## Calculated distance to the site's neighbours and change in volume per atom across point defects in crystals that contain silicon

We computed distance to the site's neighbours and change in volume per atom with PBE in VASP 6.6.1 for 18 point defects in crystals that contain silicon, and the table gives the results.

```
crystal    crystal structure                                                               defect  mean distance to neighbours (Å)  change in volume (%)
MgZnSi2N4               P2_1                                                              6.25% C                             1.82                  1.09
Si3Ge3N8                  Pm                                           Al-doped, cell of 28 atoms                             1.84                  1.79
TiSi4C5                  R3m                                            B-doped, cell of 40 atoms                             1.99                  1.14
Si3SnO8                 C2/m                                           In-doped, cell of 36 atoms                             2.11                  6.55
SiSn3O8                 Cmmm                                            F-doped, cell of 24 atoms                             2.20                  3.61
Co2NiSi6               P-3m1                                                             12.5% Fe                             2.31                  0.14
IrRuSi4               P4/mmm                                           Fe-doped, cell of 24 atoms                             2.32                 −1.84
Si2GeSn                 Pmm2  Ga-doped, −2.4% biaxial strain in the (001) plane, cell of 32 atoms                             2.51                  0.44
Si2Ge3Sn5                 Cm                                                             16.7% Al                             2.60                  0.04
Ba2AgSi3                Fddd                                           In-doped, cell of 24 atoms                             2.64                  2.54
Si6GeSn5                P3m1                                           Mg-doped, cell of 36 atoms                             2.64                 −0.08
TiRuSi                  Pnma                                                             12.5% Al                             2.66                  1.06
RuSi                   P2_13                                                             12.5% Fe                             2.66                 −1.95
TiCoNiSi3                R3m   Sc-doped, −1% biaxial strain in the (0001) plane, cell of 24 atoms                             2.66                  0.98
SiGe                    Pmm2                                           Bi-doped, cell of 32 atoms                             2.69                  2.40
TiSi2                   Cmcm                                           Zr-doped, cell of 30 atoms                             2.74                  1.88
Pt2SiGe               P2_1/m                                                               25% As                             2.75                  1.10
WSiGe                   I4mm                                           Sb-doped, cell of 27 atoms                             2.76                  2.05
```

At one end of the distance to the site's neighbours range we find Sb-doped WSiGe with 2.76 Å, and at the other end MgZnSi2N4 with 6.25% C with 1.82 Å. The change in volume per atom and the distance to the site's neighbours appear to vary independently across this table. With changes in volume per atom of 1.09 % and 1.10 %, MgZnSi2N4 with 6.25% C and Pt2SiGe with 25% As are almost alike in this respect, yet their distances to the site's neighbours differ clearly (1.82 Å and 2.75 Å).